Below are 10 crystals with the fcc structure. For each one the table gives the lattice parameter a and density, as calculated with PBEsol+D4 in the unnamed plane-wave code.

```
crystal  a (Å)  density (g/cm³)
Ir       3.811             23.1
Pt       3.899             21.9
Hf       4.412             13.8
Rh       3.757             12.9
Pd       3.855             12.3
Pb       4.886             11.8
Ag       4.017             11.1
Cu       3.534              9.6
Ni       3.444              9.5
Al       3.987              2.8
```

At the top end of the lattice parameter a range sits Pb with 4.886 Å, and at the bottom end sits Ni with 3.444 Å. For these crystals, lattice parameter a and density do not follow each other in any clear way. A similar lattice parameter a does not guarantee a similar density. For Ir the values are 3.811 Å and 23.1 g/cm³, for Rh they are 3.757 Å and 12.9 g/cm³.